# Calculated outward shift of the neighbours and maximum shift of a host atom of point defects in crystals that contain cadmium

We calculated the outward shift of the neighbours and maximum shift of a host atom of 8 point defects in crystals that contain cadmium with PBE, using VASP, and collected the results in the table.

```
crystal     crystal structure                                                                         defect  mean outward shift of neighbours (Å)  max. shift of a host atom (Å)
Cd3CoS4                  Amm2                            S vacancy (next to 2 Cd and 2 Co), cell of 31 atoms                                  0.50                           0.51
CdHgAsI                   R3m                                                   Hg vacancy, cell of 27 atoms                                  0.21                           0.24
Mg6ZnCdO8              P4/mmm                                     Mg vacancy (site 1 of 3), cell of 31 atoms                                  0.16                           0.22
Mg2Zn2CdO5                R3m                              Cd-on-Zn antisite (site 1 of 2), cell of 30 atoms                                  0.18                           0.18
ZnCd2TeSeS               Pmm2                              Zn-on-Cd antisite (site 1 of 4), cell of 24 atoms                                 −0.16                           0.17
Zn2CdO3                  P3m1                                                   Cd vacancy, cell of 23 atoms                                  0.08                           0.16
CaCd2As2                P-3m1                                            Cd-on-As antisite, cell of 30 atoms                                  0.06                           0.16
CdPbTeSe                  R3m  Te-on-Se antisite, −0.5% biaxial strain in the (0001) plane, cell of 28 atoms                                  0.10                           0.12
```

The S vacancy in Cd3CoS4 has the largest maximum shift of a host atom, 0.51 Å, and the Te-on-Se antisite in CdPbTeSe the smallest, 0.12 Å. As a rule, the larger the maximum shift of a host atom, the larger the outward shift of the neighbours, though not without exceptions. An exception is the Zn-on-Cd antisite in ZnCd2TeSeS: its maximum shift of a host atom is larger than that of the Te-on-Se antisite in CdPbTeSe (0.17 Å against 0.12 Å), yet its outward shift of the neighbours is smaller (−0.16 Å against 0.10 Å).